Listed are 11 crystals that contain niobium with their density and mean nearest-neighbour distance, as calculated with HISS in the unnamed code. Unlike the other columns, the mean atomic mass comes from the formula alone.

```json
[
  {"crystal": "NbAu3", "structure": "P4/mmm", "density (g/cm³)": 16.363, "mean nearest-neighbour distance (Å)": 2.89, "mean atomic mass (u)": 170.95},
  {"crystal": "TaNb", "structure": "R-3m", "density (g/cm³)": 12.396, "mean nearest-neighbour distance (Å)": 2.82, "mean atomic mass (u)": 136.93},
  {"crystal": "Nb5Co4W", "structure": "P4/mmm", "density (g/cm³)": 10.201, "mean nearest-neighbour distance (Å)": 2.64, "mean atomic mass (u)": 88.41},
  {"crystal": "NbAs", "structure": "I4_1md", "density (g/cm³)": 8.159, "mean nearest-neighbour distance (Å)": 2.60, "mean atomic mass (u)": 83.91},
  {"crystal": "NbMoSi", "structure": "P-62m", "density (g/cm³)": 7.993, "mean nearest-neighbour distance (Å)": 2.54, "mean atomic mass (u)": 72.31},
  {"crystal": "Nb3V3CoRh", "structure": "R3", "density (g/cm³)": 8.462, "mean nearest-neighbour distance (Å)": 2.48, "mean atomic mass (u)": 74.17},
  {"crystal": "Nb5C2N3", "structure": "P-6m2", "density (g/cm³)": 8.140, "mean nearest-neighbour distance (Å)": 2.21, "mean atomic mass (u)": 53.06},
  {"crystal": "NbN", "structure": "NiAs type", "density (g/cm³)": 8.559, "mean nearest-neighbour distance (Å)": 2.19, "mean atomic mass (u)": 53.46},
  {"crystal": "Nb2VCN2", "structure": "I4/mmm", "density (g/cm³)": 7.525, "mean nearest-neighbour distance (Å)": 2.07, "mean atomic mass (u)": 46.13},
  {"crystal": "KNbO3", "structure": "R3m", "density (g/cm³)": 4.703, "mean nearest-neighbour distance (Å)": 2.05, "mean atomic mass (u)": 36.00},
  {"crystal": "LiNbO3", "structure": "R3c", "density (g/cm³)": 4.726, "mean nearest-neighbour distance (Å)": 1.90, "mean atomic mass (u)": 29.57}
]
```

NbAu3 has the largest mean nearest-neighbour distance in the table, 2.89 Å. The smallest mean nearest-neighbour distance, 1.90 Å, belongs to LiNbO3. In most cases, the mean atomic mass increases as the mean nearest-neighbour distance does. An exception: the mean nearest-neighbour distance of NbMoSi is larger than that of Nb3V3CoRh (2.54 Å against 2.48 Å), whereas its mean atomic mass is lower (72.31 u against 74.17 u).